### Calculated maximum atomic spin moment and maximum gap near the Fermi level for point defects in crystals that contain tungsten

This entry collects maximum atomic spin moment and maximum gap near the Fermi level for 6 point defects in crystals that contain tungsten. None of the values is measured: I calculated all of them in the unnamed plane-wave code with HSE06. Before these calculations I relaxed the crystal structures with a different method, r2SCAN.

| crystal | crystal structure | defect | max. spin moment of an atom (μB) | max. gap near the Fermi level (eV) |
|---|---|---|---|---|
| Ba2CaWO6 | I4/m | K-doped, cell of 30 atoms | 0.09 | 3.97 |
| BaWO4 | I4_1/a | Cs-doped, cell of 24 atoms | 0.23 | 5.58 |
| Sr2MgWO6 | I4/m | Mg vacancy, cell of 39 atoms | 0.32 | 3.75 |
| ZnWO4 | P2/c | Cl-doped, cell of 24 atoms | 0.36 | 2.64 |
| CaWO4 | I4_1/a | Ti-doped, cell of 24 atoms | 0.76 | 3.31 |
| WO3 | P6/mmm | 11.1% Cu | 1.24 | 0.48 |

I see a general tendency for the maximum atomic spin moment to be smaller in crystals whose maximum gap near the Fermi level is larger. The tendency does not hold for Cs-doped BaWO4 and K-doped Ba2CaWO6: with 5.58 eV the maximum gap near the Fermi level of Cs-doped BaWO4 is larger than the 3.97 eV of K-doped Ba2CaWO6, while the maximum atomic spin moment of Cs-doped BaWO4, 0.23 μB, is larger than that of K-doped Ba2CaWO6, 0.09 μB. I find the largest maximum gap near the Fermi level for Cs-doped BaWO4 and the smallest for WO3 with 11.1% Cu, at 5.58 eV and 0.48 eV respectively.